### Calculated gap between filled and empty levels and maximum atomic spin moment of point defects in crystals that contain zirconium

Each of the 8 point defects in crystals that contain zirconium below was calculated with LDA in SIESTA, and the table gives the resulting gap between filled and empty levels and maximum atomic spin moment. Structural relaxation was done first, with PBEsol, and the calculations here were run on the resulting structures.

\begin{tabular}{lrrrr}
\hline
crystal & crystal structure & defect & gap between filled and empty levels (eV) & max. spin moment of an atom (μB) \\
\hline
Zr2NiPdSn2 & R3m & Pd-on-Zr antisite (10-fold site), cell of 24 atoms & 0.00 & 0.0 \\
Ba3Zr2O7 & I4/mmm & Ba vacancy (9-fold site), cell of 23 atoms & 0.00 & 0.3 \\
ZrHfSi2O8 & I-4m2 & Si vacancy (site 1 of 2), cell of 35 atoms & 0.00 & 0.8 \\
ZrHfO4 & I4\_1/a & Li interstitial, cell of 25 atoms & 0.02 & 0.2 \\
Zr3HfO8 & P-42m & Zr vacancy (site 1 of 2), cell of 23 atoms & 0.03 & 0.7 \\
ZrHf3O8 & P-4m2 & Hf vacancy (site 2 of 2), cell of 47 atoms & 0.03 & 0.6 \\
Zr3Si3N8 & R3 & N vacancy (next to 2 Si), cell of 27 atoms & 0.06 & 0.2 \\
ZrSiO4 & I4\_1/a & 12.5\% N & 0.58 & 0.7 \\
\hline
\end{tabular}

Knowing the gap between filled and empty levels of a crystal in this set says little about its maximum atomic spin moment. Taking only the 3 crystals that contain silicon, the mean gap between filled and empty levels comes to 0.21 eV, against 0.02 eV for the remaining ones.